**Crystals of space group P4/mmm that contain nitrogen: density, formation energy, volume per atom and lattice parameter c**

The density, formation energy, volume per atom and lattice parameter c given here for 9 crystals of space group P4/mmm that contain nitrogen are computed values. They come from LAK calculations carried out with VASP.

| crystal | density (g/cm³) | formation energy (eV/atom) | volume per atom (Å³) | c (Å) |
|---|---|---|---|---|
| YAlN2 | 4.9 | -1.08 | 12.3 | 4.591 |
| GaInN2 | 7.7 | 0.07 | 11.5 | 4.502 |
| TaNbCN | 11.0 | -0.73 | 11.3 | 4.507 |
| ScAlN2 | 4.1 | -1.52 | 10.2 | 4.342 |
| ScInN2 | 6.3 | -0.98 | 12.4 | 4.658 |
| SrCa2SbN | 4.0 | -1.08 | 25.2 | 5.195 |
| YInN2 | 6.8 | -0.90 | 14.1 | 4.839 |
| YGaN2 | 6.0 | -0.75 | 12.9 | 4.656 |
| CaAg2IN | 6.0 | -0.34 | 21.8 | 5.102 |

The volume per atom of SrCa2SbN is the largest in this set, at 25.2 Å³. At the other end, ScAlN2 has a volume per atom of 10.2 Å³. Crystals with a larger volume per atom tend to have a larger lattice parameter c. The trend is not strict. An example against the trend is GaInN2. Its volume per atom of 11.5 Å³ exceeds the 11.3 Å³ of TaNbCN. Its lattice parameter c of 4.502 Å is nonetheless smaller than that of TaNbCN, which is 4.507 Å.